## Films that contain phosphorus and their electron affinity, band gap and surface energy

Here we collect 15 films that contain phosphorus. For each one the table gives the electron affinity, band gap and surface energy, calculated with PBE using GPAW 26.7.0.

| crystal | crystal structure | film | electron affinity (eV) | band gap (eV) | surface energy (J/m²) |
|---|---|---|---|---|---|
| BP(110) | zinc blende | 8.0 Å | 5.143 | 0.54 | 1.97 |
| Al4SbAsP2(010) | Cm | 6.1 Å | 5.050 | 0.21 | 0.72 |
| Al2Ga3AsP4(100) | Imm2 | 5.9 Å | 4.875 | 0.51 | 0.85 |
| AlGa2As2P(100) | Imm2 | 6.0 Å | 4.758 | 0.41 | 0.75 |
| AlInSbP(11-20) | R3m | 6.4 Å | 4.757 | 0.21 | 0.40 |
| AlGaInP3(11-20) | P3m1 | 6.0 Å | 4.747 | 0.68 | 0.77 |
| AlIn2As2P(11-20) | P3m1 | 6.3 Å | 4.606 | 0.57 | 0.59 |
| CdSnBiP(11-20) | R3m | 4.5 Å | 4.075 | 0.78 | 0.33 |
| AlGa2SbP2(11-20) | P3m1 | 8.1 Å | 3.894 | 1.02 | 0.56 |
| Al4As3P(010) | Cm | 4.0 Å | 3.717 | 2.01 | 0.59 |
| InP(110) | zinc blende | 4.2 Å | 3.578 | 1.82 | 0.47 |
| Li4CdP2(11-20) | R-3m | 10.9 Å | 3.372 | 0.87 | 0.50 |
| Al3PN2(110) | Cmc2_1 | 15.1 Å | 3.301 | 2.37 | 1.20 |
| Li3PSe2S2(110) | Fmm2 | 5.8 Å | 3.179 | 2.27 | 0.26 |
| Li3PS4(100) | I-42m | 5.6 Å | 3.037 | 2.68 | 0.41 |

On the whole, a larger electron affinity goes with a smaller band gap in this table. Expect some exceptions. An example that breaks the pattern: BP(110) (electron affinity 5.143 eV, band gap 0.54 eV) and AlInSbP(11-20) (electron affinity 4.757 eV, band gap 0.21 eV). Although the electron affinity of BP(110) is larger, its band gap is larger. The 3 crystals that contain lithium have a mean band gap of 1.94 eV. For the others the mean is 0.93 eV.